Calculations with LDA in SIESTA give the effective electron mass and band gap of the 6 crystals that contain copper listed below. All calculations start from structures that had been relaxed with r2SCAN. No calculation enters the mean atomic mass, which is fixed by the formula of each crystal.

| crystal | structure | electron mass (mₑ) | mean atomic mass (u) | band gap (eV) |
|---|---|---|---|---|
| Al3InCu2Au2Te8 | C2 | 0.05 | 108.6 | 0.5 |
| Cu2S | P4_32_12 | 0.26 | 53.1 | 0.7 |
| Cu2O | Pn-3m | 0.85 | 47.7 | 0.5 |
| TaCu3SeS3 | R3m | 1.13 | 68.3 | 1.8 |
| Mn2Cu4SiGeS8 | Pm | 1.36 | 45.1 | 0.4 |
| MnCu2SiS4 | Pmn2_1 | 1.48 | 42.3 | 0.6 |

The effective electron mass ranges from 0.05 mₑ for Al3InCu2Au2Te8 to 1.48 mₑ for MnCu2SiS4. As a rule, though not without exceptions, a larger effective electron mass goes with a lower mean atomic mass in this table. Compare TaCu3SeS3 with Cu2S: a larger effective electron mass for TaCu3SeS3 (1.13 mₑ against 0.26 mₑ) comes with a higher mean atomic mass (68.3 u against 53.1 u).